Calculated distance to the site's neighbours, density of states near the Fermi level and change in volume per atom of point defects in crystals that contain zirconium

This table gives the distance to the site's neighbours, density of states near the Fermi level and change in volume per atom of 8 point defects in crystals that contain zirconium, as obtained from PBEsol calculations carried out in Quantum ESPRESSO 7.5.

```
crystal     crystal structure                                             defect  mean distance to neighbours (Å)  DOS within 0.4 eV of the Fermi level (states/eV per atom)  change in volume (%)
ZrTi3Si3Ge                 Pm  8.33% Sb, +2.4% biaxial strain in the (001) plane                             2.75                                                       0.49                 1.124
ZrTi3N4                  Cmmm                                            6.25% O                             2.24                                                       0.40                 0.236
Zr2NbCN2                 Imm2                                              25% O                             2.36                                                       0.39                 0.693
ZrTiRuN3                 P3m1                                            16.7% S                             2.69                                                       0.35                11.410
Zr2HfN3                  Immm                                            16.7% O                             2.33                                                       0.34                 0.165
ZrNbN2                   Pmma                                              25% O                             2.27                                                       0.31                 0.404
Zr2CN                   P-6m2                          P-doped, cell of 32 atoms                             2.55                                                       0.29                 3.141
Zr3NbC4                  R-3m                         Ta-doped, cell of 32 atoms                             2.26                                                       0.25                -1.043
```

In most cases, a larger distance to the site's neighbours goes together with a larger change in volume per atom. ZrTi3Si3Ge with 8.33% Sb is an exception to this trend: its distance to the site's neighbours is larger than that of ZrTiRuN3 with 16.7% S (2.75 Å against 2.69 Å), yet its change in volume per atom is smaller (1.124 % against 11.410 %). Of all entries, ZrTiRuN3 with 16.7% S shows the largest change in volume per atom, at 11.410 %, while Ta-doped Zr3NbC4 shows the smallest change in volume per atom, at -1.043 %.